**Density, Fermi velocity and volume per atom of crystals that contain copper**

Here are density, Fermi velocity and volume per atom of 6 crystals that contain copper. Every number comes from an MS-B86bl calculation in VASP.

| crystal | density (g/cm³) | mean Fermi velocity (×10⁵ m/s) | volume per atom (Å³) |
|---|---|---|---|
| AlNiCuIr (Pmmm) | 11.52 | 3.910 | 12.30 |
| CuPd (CsCl type) | 10.73 | 3.085 | 13.15 |
| TiAlCuIr (F-43m) | 9.83 | 3.076 | 13.96 |
| TiAlCuPt (F-43m) | 9.67 | 2.843 | 14.32 |
| TiAlCuRh (F-43m) | 7.20 | 3.169 | 13.92 |
| TiAlNiCu (F-43m) | 6.29 | 3.380 | 13.01 |

Sorting by Fermi velocity roughly reverses the order by volume per atom, with a higher Fermi velocity usually meaning a smaller volume per atom. TiAlCuRh and CuPd do not fit the tendency. The Fermi velocity of TiAlCuRh is higher (3.169 ×10⁵ m/s against 3.085 ×10⁵ m/s), while its volume per atom is larger (13.92 Å³ against 13.15 Å³). Of all entries, AlNiCuIr has the highest Fermi velocity, at 3.910 ×10⁵ m/s. TiAlCuPt has the lowest, at 2.843 ×10⁵ m/s.